For 12 point defects in crystals that contain molybdenum, the distance to the site's neighbours and substitution energy were calculated in VASP with rev-vdW-DF2, and the table collects the results.

| crystal | crystal structure | defect | mean distance to neighbours (Å) | substitution energy (eV) |
|---|---|---|---|---|
| WMoTe3S | P3m1 | I-doped, cell of 24 atoms | 2.79 | 1.218 |
| WMo3Se8 | Pmm2 | Ta-doped, cell of 24 atoms | 2.57 | -0.286 |
| Mo2TeS3 | P3m1 | Bi-doped, cell of 24 atoms | 2.91 | 1.179 |
| TaReMo2S8 | Pmm2 | N-doped, cell of 24 atoms | 2.01 | 1.361 |
| NbMoSe2S2 | P-6m2 | Cr-doped, cell of 24 atoms | 2.46 | 0.766 |
| Mo2TeSe3 | P-6m2 | Cl-doped, cell of 36 atoms | 2.46 | -0.378 |
| MoTeSe | P-3m1 | As-doped, cell of 24 atoms | 2.54 | 1.196 |
| Mo2Te3Se | P3m1 | Br-doped, cell of 24 atoms | 2.66 | 0.363 |
| WMoSe2S2 | P-6m2 | Te-doped, cell of 24 atoms | 2.71 | 0.954 |
| VMoS4 | P-6m2 | Al-doped, cell of 24 atoms | 2.41 | 2.196 |
| TaMoTe2Se2 | P3m1 | Br-doped, cell of 24 atoms | 2.70 | -1.345 |
| Mo4Te3SeS4 | P3m1 | Sb-doped, cell of 36 atoms | 2.77 | 0.678 |

The values showed no evident connection between distance to the site's neighbours and substitution energy. Defect energies were for neutral defects, with atoms exchanged with the pure elements.